This table gathers calculated values of band gap, formation energy and mean nearest-neighbour distance for 8 crystals that contain oxygen. The calculations used PBEsol and were run in Quantum ESPRESSO.

| crystal | band gap (eV) | formation energy (eV/atom) | mean nearest-neighbour distance (Å) |
|---|---|---|---|
| BaAl2Si2O8 (P-3) | 5.0 | -3.07 | 1.726 |
| Sr2TaInO6 (I4/m) | 4.3 | -2.78 | 2.116 |
| Ti2SiSnO8 (Pmmm) | 1.3 | -2.58 | 1.902 |
| Sr2NiMoO6 (Fm-3m) | 0.6 | -2.30 | 2.087 |
| CdSiO3 (Cm) | 0.8 | -1.93 | 1.796 |
| SrRu2PbO6 (Amm2) | 0.0 | -1.45 | 2.088 |
| CdRh2O4 (spinel) | 0.7 | -0.88 | 2.063 |
| Cu8SO3 (P-42m) | 0.7 | -0.30 | 1.850 |

At the two ends of the formation energy range sit Cu8SO3, with -0.30 eV/atom, and BaAl2Si2O8, with -3.07 eV/atom. The formation energy and the band gap broadly move in opposite directions: where the formation energy is higher, the band gap is mostly smaller. Cu8SO3 and SrRu2PbO6 go against this trend: Cu8SO3 has the higher formation energy of the two (-0.30 eV/atom against -1.45 eV/atom), yet its band gap is larger (0.7 eV against 0.0 eV).